Below are the mean nearest-neighbour distance and Debye temperature of 10 crystals of four elements. The calculations used PBEsol as implemented in VASP.

| crystal | mean nearest-neighbour distance (Å) | elastic Debye temperature (K) |
|---|---|---|
| Ba4Sr2H3N3 (C2/m) | 2.648 | 250 |
| Mg3CdSeS3 (Pmm2) | 2.473 | 273 |
| Y4Hf3TiO14 (R-3m) | 2.071 | 543 |
| ZrHf3Si4S4 (I4mm) | 2.573 | 467 |
| Ga6Sb2AsP3 (P3m1) | 2.417 | 332 |
| Na5LiBr2Cl4 (C2) | 2.731 | 276 |
| BaNa4S2Cl2 (P4/mmm) | 2.773 | 195 |
| VCu3SeS3 (R3m) | 2.240 | 302 |
| GaIn2Sb2As (P3m1) | 2.651 | 216 |
| SrCaNb2O6 (P4/mmm) | 2.159 | 545 |

The mean nearest-neighbour distance is largest for BaNa4S2Cl2, at 2.773 Å, and smallest for Y4Hf3TiO14, at 2.071 Å. There is a tendency for the Debye temperature to be lower when the mean nearest-neighbour distance is larger. The tendency does not hold for ZrHf3Si4S4 and VCu3SeS3. Although ZrHf3Si4S4 has a larger mean nearest-neighbour distance (2.573 Å against 2.240 Å), its Debye temperature of 467 K is higher than the 302 K of VCu3SeS3. Likewise, the Debye temperature of Na5LiBr2Cl4 is higher than that of Ba4Sr2H3N3 (276 K against 250 K), even though Na5LiBr2Cl4 has the larger mean nearest-neighbour distance, 2.731 Å against 2.648 Å.